# Computed formation energy and band gap for a set of crystals of space group P1

In this example, 6 crystals of space group P1 are compared. Their formation energy and band gap were calculated with PBEsol, using VASP. The mean atomic mass is not calculated in the same way as the other columns. It is obtained from the formula alone.

| crystal | formation energy (eV/atom) | mean atomic mass (u) | band gap (eV) |
|---|---|---|---|
| Mg4Hf2SiGeN8 | -1.15 | 42 | 2.70 |
| Na4Mg2SeS3 | -1.10 | 32 | 2.51 |
| Mg3ZnSi4P8 | -0.38 | 31 | 1.53 |
| AlGa10SbP12 | -0.31 | 51 | 0.26 |
| AlInB6As4P4 | 0.00 | 39 | 0.00 |
| Co3Cu2Ag2Rh | 0.27 | 78 | 0.00 |

In general, the band gap tends to be smaller where the formation energy is higher. This is a tendency, not a strict rule. The formation energy ranges from -1.15 eV/atom for Mg4Hf2SiGeN8 to 0.27 eV/atom for Co3Cu2Ag2Rh. The table can be split into the 3 crystals that contain magnesium and the rest. The mean formation energy is -0.88 eV/atom for the first group and -0.01 eV/atom for the second.

With PBEsol, band gaps usually come out smaller than those found by measurement.